### Crystals with the half-Heusler structure: minimum optical phonon frequency and lattice parameter a

For 10 crystals with the half-Heusler structure, minimum optical phonon frequency and lattice parameter a were calculated with PBEsol using the unnamed plane-wave code. The results are given below.

| crystal | min. optical phonon at Γ (cm⁻¹) | a (Å) |
|---|---|---|
| ZnAlC | 191.08 | 5.242 |
| TiNiGe | 246.62 | 5.592 |
| TiNiSb | 214.64 | 5.872 |
| PtWSi | 176.54 | 5.878 |
| CeSO | 135.26 | 6.018 |
| InNiSb | 142.86 | 6.186 |
| CeSeO | 54.29 | 6.228 |
| HfRhSb | 162.37 | 6.228 |
| LuPtSb | 139.69 | 6.452 |
| CeTeO | -130.47 | 6.630 |

The highest minimum optical phonon frequency in the table belongs to TiNiGe (246.62 cm⁻¹), the lowest to CeTeO (-130.47 cm⁻¹). Crystals with a higher minimum optical phonon frequency mostly have a smaller lattice parameter a. The tendency does not hold for HfRhSb compared with CeSO. Although the minimum optical phonon frequency of HfRhSb is higher (162.37 cm⁻¹ against 135.26 cm⁻¹), its lattice parameter a, 6.228 Å, is larger than the 6.018 Å of CeSO. Mean minimum optical phonon frequency: 19.69 cm⁻¹ for the 3 crystals that contain oxygen, 181.97 cm⁻¹ for the remaining crystals. For CeSO 135.26 cm⁻¹, CeSeO 54.29 cm⁻¹, CeTeO -130.47 cm⁻¹, which differ only in one element taken from successive periods of the same group, each step down the group lowers the minimum optical phonon frequency. A negative value in this table is to be read as an imaginary frequency. Where one occurs, the structure is not stable in the form considered.